**A table of point defects in crystals that contain silicon with their substitution energy and change in volume per atom**

In this exercise we examine 6 point defects in crystals that contain silicon. The table reports their substitution energy and change in volume per atom, each calculated with PBE+D3(BJ) as implemented in CP2K 2026.2.

```
crystal  crystal structure                                                            defect  substitution energy (eV)  change in volume (%)
SiSnC2                P3m1                                        Sb-doped, cell of 32 atoms                      1.73                 -0.18
SiGeSn                P3m1                                        In-doped, cell of 24 atoms                      0.66                  1.62
SiGe                  P3m1                                        Sn-doped, cell of 36 atoms                      0.47                  1.40
SiC                 I4/mmm  B-doped, +2% biaxial strain in the (001) plane, cell of 32 atoms                      0.83                  0.72
Si3Ge2C              I-4m2                                         P-doped, cell of 30 atoms                     -2.14                  3.26
SnGeSiC                R3m                                        As-doped, cell of 28 atoms                      1.62                 -0.60
```

On the whole, crystals with a larger change in volume per atom have a lower substitution energy. Consider, as a counterexample, Sb-doped SiSnC2 and As-doped SnGeSiC. The change in volume per atom is -0.18 % for Sb-doped SiSnC2 and -0.60 % for As-doped SnGeSiC, whereas the substitution energy is 1.73 eV and 1.62 eV, so the substitution energy of Sb-doped SiSnC2 is higher despite its larger change in volume per atom. Among these crystals, Sb-doped SiSnC2 has the highest substitution energy and P-doped Si3Ge2C the lowest. Grouping the table, we obtain a mean substitution energy of 1.34 eV for the 3 crystals that contain tin and of -0.28 eV for all others. The defect energies are for neutral defects, with atoms exchanged with the pure elements.